Crystals that contain mercury: shear modulus, transverse speed of sound, formation energy and mean nearest-neighbour distance

What follows is a table of 11 crystals that contain mercury, each given with its shear modulus, transverse speed of sound, formation energy and mean nearest-neighbour distance. None of these figures was measured: they come from calculations with MACE-MPA-0, carried out in MACE 0.3.16.

```
crystal      structure  shear modulus (GPa)  transverse speed of sound (km/s)  formation energy (eV/atom)  mean nearest-neighbour distance (Å)
ZnHg2Se2S           Cm                 16.0                             1.545                      −0.363                                2.487
Mg3HgO4             Cm                 32.7                             2.512                      −2.119                                2.017
LuVHg             I4mm                 28.9                             1.606                       0.131                                2.984
Mg2In2HgPb          Pm                  5.5                             0.859                      −0.052                                3.102
Hf2ZnHgO6          R-3                 77.7                             2.871                      −2.559                                2.064
MgHg3S4           P3m1                 14.5                             1.554                      −0.451                                2.552
MgHgS2             R3m                 16.8                             1.874                      −0.768                                2.502
Mg3HgSeS3         P3m1                 16.8                             2.133                      −1.057                                2.510
Cu2HgSnSe3S         Cm                 17.8                             1.718                      −0.291                                2.422
LiHgAs3O6           R3                  8.4                             1.438                      −1.215                                1.845
Ag4Hg4Pd        I4/mmm                 12.2                             0.986                       0.007                                2.885
```

The transverse speed of sound ranges from 0.859 km/s for Mg2In2HgPb to 2.871 km/s for Hf2ZnHgO6. As a rule, though not without exceptions, the transverse speed of sound rises with the shear modulus. The tendency does not hold everywhere. For LuVHg, the shear modulus is 28.9 GPa, above the 16.8 GPa of Mg3HgSeS3, but the transverse speed of sound of LuVHg, 1.606 km/s, is lower than that of Mg3HgSeS3, 2.133 km/s. Averaged over the 3 crystals that contain oxygen, the transverse speed of sound is 2.274 km/s. For the remainder, the average is 1.534 km/s.